## Calculated volume per atom and band gap for crystals of three elements

For 11 crystals of three elements, I calculated volume per atom and band gap with revPBE+D3(BJ) in GPAW, and the table collects them. Unlike the other columns, the mean atomic mass follows from the formula alone.

```
crystal	mean atomic mass (u)	volume per atom (Å³)	band gap (eV)
CsLuS2 (R-3m)	93.00	27.2	2.1
Cs2BrF (R-3m)	91.18	38.1	4.6
BiSBr (Pnma)	106.98	26.0	1.9
Cs2IF (R-3m)	102.93	41.4	3.8
CdHgS2 (P-4m2)	94.28	25.3	0.5
KLuS2 (R-3m)	69.55	24.0	2.3
BeHgS2 (P-4m2)	68.43	18.9	1.3
SrAuSi3 (I4mm)	73.77	18.7	0.0
RbLuS2 (R-3m)	81.14	25.5	2.3
Cd4SeS3 (P-43m)	78.10	25.5	1.1
Zn2TeS (P-4m2)	72.60	23.1	1.1
```

Cs2BrF has the largest band gap here (4.6 eV), and SrAuSi3 the smallest (0.0 eV). There is a tendency for band gap and volume per atom to rise together: where the band gap is larger, the volume per atom is usually larger too. Against the tendency, BeHgS2 and CdHgS2 stand the other way round in volume per atom: BeHgS2 has the larger band gap (1.3 eV vs. 0.5 eV), but a volume per atom of 18.9 Å³, which is smaller than 25.3 Å³.